**Table of minimum direct gaps for crystals of space group R3m**

For 6 crystals of space group R3m, the minimum direct gaps were calculated with HSE03 using VASP. The results are given in the table below. Before the properties were calculated, each structure had been relaxed at the LDA level. The mean atomic mass in the table was obtained from the chemical formula and was not a result of the calculations.

| crystal | minimum direct gap (eV) | mean atomic mass (u) |
|---|---|---|
| HgPbTeS | 0.559 | 142 |
| AlBN2 | 5.075 | 16 |
| B2PN | 2.167 | 17 |
| AlBAs2 | 1.230 | 47 |
| AlBP2 | 2.199 | 25 |
| GaAlAs2 | 1.701 | 62 |

Among these crystals, the minimum direct gap reached its maximum of 5.075 eV for AlBN2 and its minimum of 0.559 eV for HgPbTeS. A tendency was seen for the mean atomic mass to be lower in crystals with a larger minimum direct gap.

For AlBP2 and B2PN, the relation was reversed: AlBP2 had the larger minimum direct gap (2.199 eV, compared with 2.167 eV), yet its mean atomic mass (25 u) was higher than that of B2PN (17 u). Moving down the group gave a continuous decrease in the minimum direct gap (AlBN2 5.075 eV, AlBP2 2.199 eV, AlBAs2 1.230 eV).